Band gaps across crystals that contain fluorine

We calculate the band gaps of 9 crystals that contain fluorine with LDA, running FLEUR, and collect the results in this table. A prior relaxation with PBEsol provides the crystal structures for these calculations. The formula alone fixes the mean atomic mass, so this column is not a calculated result.

| crystal | structure | mean atomic mass (u) | band gap (eV) |
|---|---|---|---|
| Cs2AlAgF6 | Fm-3m | 51.5 | 3.2 |
| BeHgF3 | cubic perovskite | 53.3 | 0.0 |
| Ni2NF | P-4m2 | 37.6 | 0.0 |
| LuF3 | P-3m1 | 58.0 | 6.4 |
| Rb2MnF6 | Fm-3m | 37.8 | 2.2 |
| LaOF | R-3m | 58.0 | 4.2 |
| KCoF3 | cubic perovskite | 31.0 | 0.0 |
| KAlAgF5 | Pmmm | 33.6 | 2.9 |
| BiF3 | Pnma | 66.5 | 5.0 |

The band gap and the mean atomic mass tend to rise together: a larger band gap usually comes with a higher mean atomic mass. KAlAgF5 breaks the pattern relative to BeHgF3. Its band gap is larger (2.9 eV against 0.0 eV), while its mean atomic mass is lower (33.6 u against 53.3 u). Expect band gaps from LDA to be smaller than measured band gaps in most cases.